### Volume per atom, formation energy and band gap for a set of crystals that contain gallium

In the unnamed code, we ran LDA calculations on 8 crystals that contain gallium. The table holds the resulting volume per atom, formation energy and band gap.

| crystal | structure | volume per atom (Å³) | formation energy (eV/atom) | band gap (eV) |
|---|---|---|---|---|
| MgGa2As2 | Cmmm | 19.5 | 0.10 | 0.0 |
| Ga2In2Sb3P | Cmm2 | 28.2 | -0.10 | 0.0 |
| KNa3Ga6 | I4mm | 22.9 | -0.12 | 0.0 |
| Ga4SbP3 | P-43m | 21.4 | -0.28 | 0.3 |
| Mn2CrGaN | P4/mmm | 10.2 | -0.46 | 0.0 |
| Ga3AlN4 | Amm2 | 11.3 | -0.94 | 2.5 |
| Sc3Ga2N5 | R-3m | 10.2 | -1.48 | 0.8 |
| ScGaO3 | P6_3/mmc | 10.6 | -3.05 | 3.0 |

In most cases, the crystals whose formation energy is higher are those whose band gap is smaller. Ga4SbP3 and Mn2CrGaN go against this tendency. The formation energy is -0.28 eV/atom for Ga4SbP3 and -0.46 eV/atom for Mn2CrGaN, so it is higher for Ga4SbP3, but the band gap of Ga4SbP3 is larger: 0.3 eV compared with 0.0 eV.